**Results for crystals that contain zinc: density, formation energy and effective hole mass**

The table below lists density, formation energy and effective hole mass for 18 crystals that contain zinc, all calculated with r2SCAN in VASP 6.6.1.

```json
[
  {"crystal": "Mg2ZnCdS4 (Cm)", "density (g/cm³)": 3.28, "formation energy (eV/atom)": -1.2635, "hole mass (mₑ)": 0.536},
  {"crystal": "Mg2Zn3CdTe2Se4 (Cm)", "density (g/cm³)": 4.79, "formation energy (eV/atom)": -0.9207, "hole mass (mₑ)": 0.386},
  {"crystal": "MgZnTe2 (Cm)", "density (g/cm³)": 4.60, "formation energy (eV/atom)": -0.7974, "hole mass (mₑ)": 0.369},
  {"crystal": "ZnCuAgSiSe4 (I-4)", "density (g/cm³)": 5.33, "formation energy (eV/atom)": -0.4520, "hole mass (mₑ)": 0.299},
  {"crystal": "ZnCd2SeS2 (Imm2)", "density (g/cm³)": 4.91, "formation energy (eV/atom)": -0.8242, "hole mass (mₑ)": 0.351},
  {"crystal": "ZnPbSeS (P3m1)", "density (g/cm³)": 5.75, "formation energy (eV/atom)": -0.6346, "hole mass (mₑ)": 0.676},
  {"crystal": "ZnCd2HgTe4 (Pm)", "density (g/cm³)": 6.19, "formation energy (eV/atom)": -0.4529, "hole mass (mₑ)": 0.180},
  {"crystal": "MgZnO2 (Cm)", "density (g/cm³)": 4.27, "formation energy (eV/atom)": -2.2969, "hole mass (mₑ)": 1.111},
  {"crystal": "Zn4SiSn3P8 (C2)", "density (g/cm³)": 4.29, "formation energy (eV/atom)": -0.2873, "hole mass (mₑ)": 0.230},
  {"crystal": "MgZn3O4 (P3m1)", "density (g/cm³)": 4.98, "formation energy (eV/atom)": -1.9787, "hole mass (mₑ)": 0.770},
  {"crystal": "MgZnCd2Hg2Te6 (C2)", "density (g/cm³)": 6.05, "formation energy (eV/atom)": -0.5133, "hole mass (mₑ)": 0.180},
  {"crystal": "Zn3SeS2 (P3m1)", "density (g/cm³)": 4.56, "formation energy (eV/atom)": -0.9257, "hole mass (mₑ)": 0.415},
  {"crystal": "Mg3Zn2Be3S8 (C2/m)", "density (g/cm³)": 2.95, "formation energy (eV/atom)": -1.0250, "hole mass (mₑ)": 0.734},
  {"crystal": "Zn3Pb3Te5S (P3m1)", "density (g/cm³)": 5.90, "formation energy (eV/atom)": -0.4229, "hole mass (mₑ)": 0.381},
  {"crystal": "Zn3SeS2 (Cm)", "density (g/cm³)": 4.56, "formation energy (eV/atom)": -0.9252, "hole mass (mₑ)": 0.442},
  {"crystal": "ZnMoN2 (P6_3/mmc)", "density (g/cm³)": 8.01, "formation energy (eV/atom)": -0.4482, "hole mass (mₑ)": 0.796},
  {"crystal": "Mg3Zn4Cd2Se9 (Cm)", "density (g/cm³)": 4.66, "formation energy (eV/atom)": -1.0234, "hole mass (mₑ)": 0.351},
  {"crystal": "ZnBe2F6 (C222)", "density (g/cm³)": 2.45, "formation energy (eV/atom)": -3.1347, "hole mass (mₑ)": 3.817}
]
```

In most cases a higher density goes along with a higher formation energy. The trend breaks for MgZn3O4 and Zn4SiSn3P8. With 4.98 g/cm³ against 4.29 g/cm³, the density of MgZn3O4 is higher, while its formation energy of -1.9787 eV/atom is lower than the -0.2873 eV/atom of Zn4SiSn3P8. MgZnO2 and Zn4SiSn3P8 have nearly the same density (4.27 g/cm³ and 4.29 g/cm³), but their values for formation energy differ clearly: -2.2969 eV/atom against -0.2873 eV/atom.